Crystals of space group Pm that contain sulfur and their computed lattice parameter b, formation energy and volume per atom

This table covers 12 crystals of space group Pm that contain sulfur. The columns give lattice parameter b, formation energy and volume per atom, calculated with rev-vdW-DF2 using VASP 6.6.1.

| crystal | b (Å) | formation energy (eV/atom) | volume per atom (Å³) |
|---|---|---|---|
| ReMo3TeSe2S5 | 3.26 | −0.67 | 19.35 |
| ZrTeS2 | 3.69 | −1.11 | 23.40 |
| Sn8TeSe5S2 | 4.19 | −0.47 | 27.28 |
| W3MoTeSe2S5 | 3.24 | −0.77 | 19.74 |
| NbW3Se7S | 3.30 | −0.57 | 20.75 |
| NbW3S8 | 3.23 | −0.86 | 18.43 |
| Pb8TeSe5S2 | 4.36 | −0.56 | 29.27 |
| Nb3WTe7S | 3.44 | −0.39 | 25.32 |
| Zr4Te6SeS | 3.83 | −0.94 | 28.06 |
| Ge5Sn3Se5S3 | 3.92 | −0.37 | 24.02 |
| Sn4Te2Se3S3 | 3.83 | −0.31 | 26.41 |
| Ge8TeSe5S2 | 3.89 | −0.25 | 23.59 |

Of all entries, Pb8TeSe5S2 has the largest lattice parameter b (4.36 Å). NbW3S8 has the smallest (3.23 Å). The volume per atom and the lattice parameter b tend to rise together. Zr4Te6SeS and Ge5Sn3Se5S3 go against the tendency. The volume per atom is larger for Zr4Te6SeS, at 28.06 Å³ against 24.02 Å³. Its lattice parameter b is still smaller, at 3.83 Å against 3.92 Å. Nb3WTe7S and Ge8TeSe5S2 are another exception. Nb3WTe7S has the larger volume per atom, at 25.32 Å³ against 23.59 Å³. Yet its lattice parameter b is smaller, at 3.44 Å against 3.89 Å. The mean lattice parameter b is 3.30 Å among the 4 crystals that contain tungsten. It is 3.87 Å among the others. The lattice parameter b increases steadily along Ge8TeSe5S2 3.89 Å, Sn8TeSe5S2 4.19 Å, Pb8TeSe5S2 4.36 Å. Only one element changes, going down its group.